The table covers 15 point defects in crystals that contain iron. For each one it lists the substitution energy and maximum atomic spin moment, as calculated in VASP with PBE.

```
crystal    crystal structure                                                             defect  substitution energy (eV)  max. spin moment of an atom (μB)
ScFeBi2O6                 R3                                         Pb-doped, cell of 30 atoms                     0.713                               4.0
AlFeBi2O6                 R3                                         Pb-doped, cell of 30 atoms                     0.967                               3.9
FeCoPd2                 Pmmm                                         Mn-doped, cell of 32 atoms                    -0.215                               3.7
KFeTe2                  C2/c  Ni-doped, +3% biaxial strain in the (010) plane, cell of 32 atoms                     0.297                               3.0
FeNi                    Cmmm                                         Cu-doped, cell of 36 atoms                     0.245                               2.7
Fe4Ni3Pt                Cmmm                                         Ir-doped, cell of 32 atoms                     0.450                               2.7
Fe6PdPt               P4/mmm                                         Pb-doped, cell of 32 atoms                     1.950                               2.7
Fe6NiPt                Fm-3m                                         Cu-doped, cell of 32 atoms                     0.226                               2.6
Fe                       bcc                                         Co-doped, cell of 32 atoms                    -0.114                               2.3
FeNiB                   Amm2                                         Pt-doped, cell of 24 atoms                     0.465                               2.0
NaFeAs                P4/nmm                                          W-doped, cell of 24 atoms                     2.174                               1.9
VFeB2                   Amm2                                         Pt-doped, cell of 28 atoms                     1.272                               1.7
BaAl9Fe2              P6/mmm                                         Cr-doped, cell of 24 atoms                     1.518                               1.6
Fe2CoNiB4                 Pm                                         Mo-doped, cell of 32 atoms                     0.654                               1.2
FeReAs                 P-62m                                          P-doped, cell of 27 atoms                    -1.523                               0.4
```

Of all the crystals listed, W-doped NaFeAs has the highest substitution energy (2.174 eV) and P-doped FeReAs the lowest (-1.523 eV). In this table there is no clear relation between maximum atomic spin moment and substitution energy.

The defect energies assume neutral defects and atoms exchanged with the pure elements.